For 12 crystals that contain carbon, product of resistivity and mean free path, c-axis Drude plasma energy and elastic constant C11 were calculated with PBEsol in VASP 6.6.1 and are tabulated below.

```
crystal   structure  resistivity × mean free path (×10⁻¹⁶ Ω m²)  c-axis Drude plasma energy (eV)  C11 (GPa)
NbW2CN2        P3m1                                        13.0                             3.80     667.62
LuNi2B2C     I4/mmm                                         9.7                             4.47     299.49
ZrHf2C3      I4/mmm                                        32.9                             3.14     486.80
Zr2TaC2N      P-3m1                                        11.0                             5.10     520.09
NbMo2CN2       P3m1                                        13.4                             3.26     629.74
TiNbC           R3m                                        10.0                             4.80     328.39
Zr2HfCN2      P-3m1                                         9.4                             6.18     486.13
ZrSiC2       P4/mmm                                        14.0                             6.09     477.43
YC2          P6/mmm                                         6.3                             6.97     314.37
Sc2C          P-3m1                                        15.1                             1.78     188.46
Zr3C2         P-3m1                                        17.4                             2.42     327.87
Nb2CN        P4/mmm                                         5.8                             8.49     565.40
```

With 667.62 GPa, NbW2CN2 tops the table in elastic constant C11. At the bottom is Sc2C, with 188.46 GPa. Sorting by the elastic constant C11 gives no clear trend in the c-axis Drude plasma energy. With almost equal elastic constants C11 of 486.80 GPa and 486.13 GPa, ZrHf2C3 and Zr2HfCN2 still differ clearly in c-axis Drude plasma energy: 3.14 eV against 6.18 eV. For the 5 entries that contain nitrogen, the mean elastic constant C11 comes to 573.80 GPa, compared with 346.12 GPa for the rest. Whether every one of these crystals can be made is not shown by such calculations. Some exist only on paper.